Crystals with the cubic Laves structure: density, lattice parameter a and density of states near the Fermi level

Listed here are 11 crystals with the cubic Laves structure with their density, lattice parameter a and density of states near the Fermi level. All values were calculated with r2SCAN+SOC in the unnamed code.

\begin{tabular}{lrrr}
\hline
crystal & density (g/cm³) & a (Å) & DOS within 0.2 eV of the Fermi level (states/eV per atom) \\
\hline
SrAl2 & 3.3 & 8.2642 & 0.5 \\
HfV2 & 9.7 & 7.2801 & 2.2 \\
YAl2 & 3.9 & 7.8537 & 0.6 \\
TaV2 & 10.5 & 7.0945 & 1.2 \\
SrIr2 & 13.7 & 7.7038 & 1.0 \\
LaAl2 & 4.8 & 8.1310 & 0.6 \\
BaRh2 & 9.4 & 7.8611 & 1.1 \\
TaBe2 & 9.6 & 6.5038 & 0.5 \\
LaRh2 & 10.2 & 7.6527 & 0.5 \\
BaAl2 & 4.1 & 8.5107 & 0.5 \\
SrPd2 & 8.2 & 7.8563 & 0.4 \\
\hline
\end{tabular}

In general, a higher density goes with a smaller lattice parameter a in this table, though not in every case. One case against the tendency: SrIr2, with a higher density than TaBe2 (13.7 g/cm³ against 9.6 g/cm³), has a lattice parameter a of 7.7038 Å, which is larger than the 6.5038 Å of TaBe2.